## Outward shift of the neighbours and maximum shift of a host atom of point defects in crystals that contain oxygen

Outward shift of the neighbours and maximum shift of a host atom were calculated for 9 point defects in crystals that contain oxygen with CHGNet 0.3.0 in the chgnet package and are collected below.

```
crystal    crystal structure                                                                              defect  mean outward shift of neighbours (Å)  max. shift of a host atom (Å)
AlFe2BiO6                 R3                                                        Al vacancy, cell of 39 atoms                                 0.326                          0.952
WMoO6                   P4mm  O vacancy (next to 1 W), −1.5% biaxial strain in the (001) plane, cell of 31 atoms                                 0.519                          0.519
Fe3PO7                   R3m                                                        Fe vacancy, cell of 32 atoms                                 0.209                          0.327
Zn2Co3O8              P6_3mc                                                        Co vacancy, cell of 25 atoms                                 0.150                          0.267
Sr2ZnMoO6               I4/m                                           O vacancy (6-fold site), cell of 29 atoms                                 0.153                          0.198
Ta2VO6              P4_2/mnm                                                  Ta-on-V antisite, cell of 36 atoms                                -0.139                          0.183
Mg3ZnO4                 C2/m                                                        Zn vacancy, cell of 31 atoms                                 0.112                          0.144
NaAlSi2O6               C2/c                                                        Na vacancy, cell of 39 atoms                                 0.045                          0.114
WO3                ReO3 type                                                         O vacancy, cell of 31 atoms                                 0.065                          0.094
```

Where the outward shift of the neighbours is larger, the maximum shift of a host atom is mostly larger too. Counterexample: outward shift of the neighbours of the O vacancy in WO3 is larger than that of the Ta-on-V antisite in Ta2VO6 (0.065 Å, -0.139 Å), yet the maximum shift of a host atom of the O vacancy in WO3 is smaller (0.094 Å, 0.183 Å). Of all entries, the Al vacancy in AlFe2BiO6 has the largest maximum shift of a host atom and the O vacancy in WO3 the smallest (0.952 Å and 0.094 Å).